Electronic permittivity and shear modulus of crystals of space group P3m1

For 8 crystals of space group P3m1, the electronic permittivity and shear modulus were obtained from r2SCAN calculations in the unnamed plane-wave code and are collected in the following table.

```
crystal,electronic relative permittivity,shear modulus (GPa)
Al3As2P,7.896,47.11
AlGa2AsP2,9.143,52.45
Si7GeC8,6.731,196.48
ZrZnN2,7.944,89.01
YAlInN3,7.355,93.64
GaAlN2,4.757,122.50
Al2GaN3,4.564,125.66
GaAlP2,8.315,53.20
```

The lowest shear modulus is obtained for Al3As2P, with 47.11 GPa, and the highest for Si7GeC8, with 196.48 GPa. A higher shear modulus is generally accompanied by a lower electronic permittivity, although the trend is not strict. A deviation is observed for GaAlP2 compared with Al3As2P. Its shear modulus is higher (53.20 GPa against 47.11 GPa), but its electronic permittivity (8.315) is higher than that of Al3As2P (7.896). The mean shear modulus amounts to 50.92 GPa for the 3 crystals that contain phosphorus and to 125.46 GPa for the others.